The data set covers 8 crystals with the Heusler structure. For each of them the table gives the Fermi velocity, lattice parameter a and degree of spin polarisation near the Fermi level, calculated with PBEsol in SIESTA.

```
crystal  mean Fermi velocity (×10⁵ m/s)  a (Å)  degree of spin polarisation (%)
MnAlCu2                             7.6  5.860                                0
MnGaPt2                             6.3  6.144                               17
MnGaPd2                             6.6  6.116                               20
MnAlAu2                             8.0  6.320                               28
LaTiPt2                             3.3  6.789                               39
VNi2Sn                              1.9  5.989                               47
FeRu2Si                             3.3  5.857                               51
AlFe2Mo                             1.9  5.793                               83
```

On the whole, a higher Fermi velocity goes with a lower degree of spin polarisation near the Fermi level in this table. Against this tendency, the degree of spin polarisation near the Fermi level of MnAlAu2 (28 %) is higher than that of MnGaPt2 (17 %), although MnAlAu2 has a higher Fermi velocity (8.0 ×10⁵ m/s against 6.3 ×10⁵ m/s).